### Maximum shift of a host atom and outward shift of the neighbours of point defects in crystals that contain arsenic

VASP calculations at the r2SCAN level gave the maximum shift of a host atom and outward shift of the neighbours of the 11 point defects in crystals that contain arsenic listed here.

```
crystal      crystal structure                                                defect  max. shift of a host atom (Å)  mean outward shift of neighbours (Å)
GaIn4Sb3As2                R3m  In vacancy (next to 1 As and 3 Sb), cell of 29 atoms                          0.536                                 −0.46
Ga6SbAs5                  P31m            As vacancy (site 1 of 2), cell of 35 atoms                          0.440                                 −0.20
Al6SbAs5                  P3m1            As vacancy (site 2 of 5), cell of 47 atoms                          0.432                                 −0.18
AlBAs2              I2_12_12_1            Al vacancy (site 2 of 2), cell of 31 atoms                          0.252                                 −0.12
RbZn4As3                P4/mmm     Zn-on-As antisite (4-fold site), cell of 32 atoms                          0.151                                  0.04
AlGaIn2AsP3               Amm2                   Al-on-In antisite, cell of 32 atoms                          0.147                                 −0.14
In5As4P                    R3m      P-on-In antisite (site 3 of 5), cell of 30 atoms                          0.116                                 −0.11
SnAs                 rock salt                          Sn vacancy, cell of 31 atoms                          0.081                                  0.08
Al2AsP                    P3m1      P-on-Al antisite (site 3 of 6), cell of 48 atoms                          0.059                                  0.05
Ta2Nb4AsP5                  Cm      As-on-P antisite (site 2 of 5), cell of 36 atoms                          0.049                                  0.04
AlGaIn2As4                 R3m     As-on-In antisite (site 1 of 2), cell of 32 atoms                          0.037                                  0.00
```

The outward shift of the neighbours is largest for the Sn vacancy in SnAs (0.08 Å) and smallest for the In vacancy in GaIn4Sb3As2 (−0.46 Å). As a rule, a larger maximum shift of a host atom goes with a smaller outward shift of the neighbours in this table. Compare the Sn vacancy in SnAs and the As-on-In antisite in AlGaIn2As4: the maximum shift of a host atom is 0.081 Å against 0.037 Å, the outward shift of the neighbours 0.08 Å against 0.00 Å, so the Sn vacancy in SnAs combines a larger maximum shift of a host atom with an outward shift of the neighbours that is larger. Mean outward shift of the neighbours: −0.28 Å for the 3 crystals that contain antimony, −0.02 Å for the rest.